The table below lists the minimum direct gap and formation energy of 10 crystals of three elements, all calculated with PBEsol in the unnamed code.

\begin{tabular}{lrr}
\hline
crystal & minimum direct gap (eV) & formation energy (eV/atom) \\
\hline
Sc2GeTe (I-42d) & 0.40 & -0.471 \\
Cd4Te3Se (Pm) & 0.42 & -0.417 \\
Mg4As2Se (P-6m2) & 0.64 & -0.579 \\
FeAsSe (P2\_1/c) & 0.65 & -0.429 \\
Al3In2P5 (Imm2) & 1.16 & -0.420 \\
MgZn2Te3 (P3m1) & 1.31 & -0.524 \\
ZrTiO4 (P-4m2) & 2.45 & -3.203 \\
AlGaO3 (R-3c) & 3.00 & -2.415 \\
LiScO2 (P6\_3/mmc) & 3.78 & -2.901 \\
MgCO3 (R-3c) & 5.66 & -2.123 \\
\hline
\end{tabular}

One trend stands out: when the formation energy is higher, the minimum direct gap is in most cases smaller. Looking closely, MgCO3 and ZrTiO4 do not fit the pattern. The formation energy is −2.123 eV/atom for MgCO3 and −3.203 eV/atom for ZrTiO4, while the minimum direct gap is 5.66 eV for MgCO3 and 2.45 eV for ZrTiO4, so the minimum direct gap of MgCO3 is larger. Looking down the column, Cd4Te3Se has the highest formation energy in the table (−0.417 eV/atom), while ZrTiO4 has the lowest (−3.203 eV/atom).